Point defects in crystals that contain arsenic compared by maximum shift of a host atom and outward shift of the neighbours

This table gives calculated values of the maximum shift of a host atom and outward shift of the neighbours for 10 point defects in crystals that contain arsenic, obtained with MACE-MPA-0 in MACE.

| crystal | crystal structure | defect | max. shift of a host atom (Å) | mean outward shift of neighbours (Å) |
|---|---|---|---|---|
| GaIn2As3 | I-4m2 | As-on-Ga antisite, cell of 30 atoms | 0.104 | 0.091 |
| Ba3AlAs3 | Cmce | As vacancy (next to 1 Al), cell of 27 atoms | 0.198 | 0.057 |
| SrPd2As2 | P4/nmm | Pd vacancy (4-fold site), cell of 29 atoms | 0.110 | -0.024 |
| Ga2AsN | P3m1 | Ga-on-As antisite, cell of 36 atoms | 0.157 | -0.036 |
| Sr2Au2AsP | P-6m2 | P-on-As antisite, cell of 24 atoms | 0.090 | -0.090 |
| AlInBAs3 | Imm2 | Al-on-In antisite, cell of 30 atoms | 0.175 | -0.151 |
| Ga5Sb2As3 | Cm | Ga-on-Sb antisite (site 2 of 2), cell of 30 atoms | 0.183 | -0.164 |
| Ga2In3As4P | R3m | Ga vacancy (site 1 of 2), cell of 29 atoms | 0.417 | -0.198 |
| Al2In3Sb2As3 | R3m | In vacancy (next to 3 As and 1 Sb), cell of 29 atoms | 0.370 | -0.305 |
| Ga2BiAs | P-4m2 | As vacancy, cell of 31 atoms | 0.687 | -0.601 |

With some exceptions, the crystals with larger maximum shifts of a host atom are those with smaller outward shifts of the neighbours. The As vacancy in Ba3AlAs3 and the P-on-As antisite in Sr2Au2AsP run against this tendency. Although the maximum shift of a host atom of the As vacancy in Ba3AlAs3 is larger, 0.198 Å as against 0.090 Å, its outward shift of the neighbours (0.057 Å) is larger than that of the P-on-As antisite in Sr2Au2AsP (-0.090 Å). The As-on-Ga antisite in GaIn2As3 has the largest outward shift of the neighbours in the table (0.091 Å). The smallest outward shift of the neighbours is found for the As vacancy in Ga2BiAs (-0.601 Å).